The table below lists the minimum direct gaps of 10 crystals that contain fluorine, calculated with WC in Quantum ESPRESSO 7.5. The geometries were not relaxed in these calculations but taken from an earlier relaxation with PBEsol. The mean atomic mass listed in the table is not a calculated result. It follows directly from the chemical formula.

| crystal | mean atomic mass (u) | minimum direct gap (eV) |
|---|---|---|
| FeF3 (R-3c) | 28.2 | 1.894 |
| KSnF3 (cubic perovskite) | 43.0 | 1.507 |
| BaBrF (P4/nmm) | 78.7 | 4.652 |
| NaHF2 (R-3m) | 15.5 | 7.216 |
| AgHF2 (R-3m) | 36.7 | 1.462 |
| AlF3 (R-3c) | 21.0 | 7.793 |
| RbF (rock salt) | 52.2 | 5.835 |
| BaClF (P4/nmm) | 63.9 | 5.221 |
| Lu2YF9 (P-3m1) | 50.8 | 7.785 |
| BiOF (R-3m) | 81.3 | 3.048 |

Of the crystals in the table, AlF3 has the largest minimum direct gap (7.793 eV) and AgHF2 the smallest (1.462 eV). For these crystals, knowing the minimum direct gap gives little indication of the mean atomic mass. A similar minimum direct gap does not imply a similar mean atomic mass: AlF3 (7.793 eV) and Lu2YF9 (7.785 eV) have values of the mean atomic mass of 21.0 u and 50.8 u.